Below are 14 films with (0001) faces. Their surface energy, mean nearest-neighbour distance, density of states near the Fermi level and work function come from LDA calculations run in VASP.

```
crystal,crystal structure,film,surface energy (J/m²),mean nearest-neighbour distance (Å),DOS within 0.2 eV of the Fermi level (states/eV per atom),work function (eV)
Pb(0001),hcp,17.5 Å,0.41,3.3942,0.494,4.06
La3Sc(0001),P6_3/mmc,14.2 Å,1.00,3.3650,1.963,3.47
LiHg3(0001),P6_3/mmc,9.4 Å,0.61,2.9400,0.334,4.35
Ge(0001),hcp,10.0 Å,0.55,2.8422,0.479,4.54
Hf(0001),P6/mmm,16.2 Å,1.95,2.8402,0.768,3.50
Ti3Pb(0001),P6_3/mmc,4.7 Å,1.57,2.7026,1.921,4.44
In3Ni2(0001),P-3m1,5.2 Å,1.24,2.6253,0.581,4.55
Ti(0001),hcp,4.6 Å,2.12,2.5970,1.879,4.46
Ni3Sn(0001),P6_3/mmc,4.2 Å,1.75,2.4450,1.354,4.95
Fe3Ge(0001),P6_3/mmc,8.1 Å,2.05,2.4258,1.249,5.12
Ni(0001),hcp,12.1 Å,2.41,2.4095,1.977,5.51
Al3Ni2(0001),P-3m1,4.9 Å,1.84,2.3864,0.305,4.45
Ti3AgS3(0001),P6_3/mmc,11.2 Å,0.95,2.3818,1.008,4.36
Mn3Ga(0001),P6_3/mmc,6.1 Å,2.18,2.3565,1.396,5.13
```

In most cases a crystal whose mean nearest-neighbour distance is larger than another's has a work function that is smaller. Compare In3Ni2(0001) and Ti3AgS3(0001): the mean nearest-neighbour distance is 2.6253 Å for In3Ni2(0001) and 2.3818 Å for Ti3AgS3(0001), while the work function is 4.55 eV and 4.36 eV. So here the larger mean nearest-neighbour distance goes with the larger work function. The work function ranges from 3.47 eV for La3Sc(0001) up to 5.51 eV for Ni(0001). The 4 crystals that contain nickel have a mean work function of 4.87 eV, the others one of 4.34 eV. With a mean nearest-neighbour distance of 2.8422 Å for Ge(0001) and 2.8402 Å for Hf(0001), the two are close in mean nearest-neighbour distance. Their work functions, 4.54 eV and 3.50 eV, are not.